For 13 crystals of four elements, formation energy, mean nearest-neighbour distance and minimum direct gap were computed at the SCAN level using GPAW and are summarized in the table.

<table>
<tr><th>crystal</th><th>structure</th><th>formation energy (eV/atom)</th><th>mean nearest-neighbour distance (Å)</th><th>minimum direct gap (eV)</th></tr>
<tr><td>Zn2Be2SeS3</td><td>P3m1</td><td>−0.999</td><td>2.195</td><td>2.8</td></tr>
<tr><td>AlGa2AsP2</td><td>P3m1</td><td>−0.503</td><td>2.380</td><td>1.9</td></tr>
<tr><td>Al2GaInP4</td><td>Cm</td><td>−0.570</td><td>2.380</td><td>2.1</td></tr>
<tr><td>Zn2Cd2SeS3</td><td>P3m1</td><td>−0.820</td><td>2.426</td><td>1.6</td></tr>
<tr><td>Al2Ga2SbAs3</td><td>P-4m2</td><td>−0.370</td><td>2.491</td><td>1.1</td></tr>
<tr><td>Al3InSb2As2</td><td>Pmm2</td><td>−0.333</td><td>2.556</td><td>0.7</td></tr>
<tr><td>ScAgTeS</td><td>Pmm2</td><td>−1.058</td><td>2.564</td><td>0.7</td></tr>
<tr><td>YAgTeS</td><td>Pmm2</td><td>−1.228</td><td>2.667</td><td>0.9</td></tr>
<tr><td>Al2GaInSb4</td><td>Cm</td><td>−0.193</td><td>2.668</td><td>0.5</td></tr>
<tr><td>CaCdAsCl</td><td>P-6m2</td><td>−1.247</td><td>2.690</td><td>0.2</td></tr>
<tr><td>MgPb2SeS2</td><td>I4/mmm</td><td>−0.874</td><td>2.708</td><td>1.5</td></tr>
<tr><td>MgZrInIr</td><td>F-43m</td><td>−0.668</td><td>2.836</td><td>1.5</td></tr>
<tr><td>MgZrTlIr</td><td>F-43m</td><td>−0.419</td><td>2.849</td><td>1.4</td></tr>
</table>

Among the listed crystals, formation energy is highest for Al2GaInSb4 (−0.193 eV/atom) and lowest for CaCdAsCl (−1.247 eV/atom). Formation energy varies independently of mean nearest-neighbour distance across the listed crystals, as far as the table shows.